### Mean nearest-neighbour distance and surface energy across films that contain tungsten

For 10 films that contain tungsten, we calculated the mean nearest-neighbour distance and surface energy. The calculations used PET-OMat-S and were carried out in UPET 0.3.1.

```
crystal       crystal structure    film  mean nearest-neighbour distance (Å)  surface energy (J/m²)
Nb2W5(001)                 C2/m   5.2 Å                                 2.62                   3.21
NbW2(001)                I4/mmm  14.5 Å                                 2.72                   4.17
W2Mo3(100)                 C2/m  10.5 Å                                 2.66                   3.19
TaWN2(11-20)               P3m1   4.5 Å                                 2.01                   1.17
WP(100)                    Pnma  11.4 Å                                 2.46                   2.13
TaWMo2(110)             Heusler   4.5 Å                                 2.57                   2.73
WMoC(010)              P2_12_12   7.8 Å                                 2.08                   2.97
Al5W(10-10)              P6_322   4.2 Å                                 2.63                   1.90
CrWSi4(100)                Cmmm   9.0 Å                                 2.48                   1.90
IrWO4(100)                 Cmmm   9.8 Å                                 1.99                   1.60
```

Crystals with a higher surface energy tend to have a larger mean nearest-neighbour distance as well. WMoC(010) and Al5W(10-10) break the pattern. The surface energy of WMoC(010), 2.97 J/m², is higher than the 1.90 J/m² of Al5W(10-10). Even so, its mean nearest-neighbour distance is smaller: 2.08 Å against 2.63 Å. At the top of the mean nearest-neighbour distance scale sits NbW2(001), with 2.72 Å. At the bottom sits IrWO4(100), with 1.99 Å.